**Exercise: ionisation energy, electron affinity and surface energy for a set of films with (001) faces**

The table below lists the ionisation energy, electron affinity and surface energy of 8 films with (001) faces, all calculated with PBEsol in the unnamed code.

| crystal | crystal structure | film | ionisation energy (eV) | electron affinity (eV) | surface energy (J/m²) |
|---|---|---|---|---|---|
| Cs2O(001) | Pnnm | 4.2 Å | 1.5 | 1.246 | 0.13 |
| Pb2TeSe(001) | C2/m | 21.8 Å | 4.1 | 3.661 | 0.39 |
| GeTe(001) | P4/nmm | 4.4 Å | 4.4 | 4.010 | 0.27 |
| ZrHfO4(001) | P-42_1m | 19.3 Å | 5.6 | 2.074 | 1.81 |
| KNa2SbS4(001) | I-42m | 11.7 Å | 6.1 | 3.940 | 0.20 |
| HfTiO4(001) | C2/m | 21.6 Å | 6.2 | 3.626 | 1.47 |
| WPbO4(001) | I4_1/a | 14.9 Å | 7.1 | 4.037 | 0.30 |
| ScVO4(001) | I4_1/a | 5.3 Å | 7.8 | 4.868 | 0.58 |

The ionisation energy and the electron affinity broadly rise together: the crystals with a higher ionisation energy are, for the most part, those with a larger electron affinity. Compare HfTiO4(001) with GeTe(001): HfTiO4(001) has the higher ionisation energy, 6.2 eV as against 4.4 eV, and yet its electron affinity (3.626 eV) is smaller than that of GeTe(001) (4.010 eV). Comparing ZrHfO4(001) with Pb2TeSe(001) gives another exception. Although ZrHfO4(001) has the higher ionisation energy, at 5.6 eV against 4.1 eV, its electron affinity of 2.074 eV is smaller than the 3.661 eV found for Pb2TeSe(001). Of all the crystals listed, ScVO4(001) has the largest electron affinity (4.868 eV) and Cs2O(001) the smallest (1.246 eV).